Crystals of the WC type: density and lattice parameter a

We calculated the density and lattice parameter a of 11 crystals of the WC type. The method was r2SCAN+D3(BJ), and the program was GPAW. The mean atomic mass is given for reference. It is obtained from the formula, not from the calculations.

| crystal | mean atomic mass (u) | density (g/cm³) | a (Å) |
|---|---|---|---|
| BN | 12.4 | 3.54 | 2.4634 |
| SiC | 20.0 | 3.73 | 2.8430 |
| AlN | 20.5 | 3.90 | 2.8095 |
| AlP | 29.0 | 2.94 | 3.5420 |
| GeC | 42.3 | 6.44 | 3.0339 |
| ZnAl | 46.2 | 5.07 | 2.7638 |
| AlAg | 67.4 | 6.95 | 2.9184 |
| CdS | 72.2 | 5.86 | 3.7182 |
| ZnCd | 88.9 | 8.43 | 2.9251 |
| CdSe | 95.7 | 6.85 | 3.8930 |
| ZnHg | 133.0 | 11.50 | 3.2577 |

- Sorting by lattice parameter a roughly sorts the crystals by mean atomic mass as well. Where the lattice parameter a is larger, the mean atomic mass is usually higher.
- AlP and AlAg run against this trend. AlP has the larger lattice parameter a (3.5420 Å against 2.9184 Å). Yet its mean atomic mass is lower, at 29.0 u against 67.4 u.
- The tendency also fails for SiC compared with ZnAl. The lattice parameter a is 2.8430 Å for SiC and 2.7638 Å for ZnAl, so SiC has the larger lattice parameter a. The mean atomic mass is 20.0 u for SiC and 46.2 u for ZnAl, so that of SiC is lower.
- The lattice parameter a of CdSe is the largest in this set, at 3.8930 Å. At the other end, BN has a lattice parameter a of 2.4634 Å.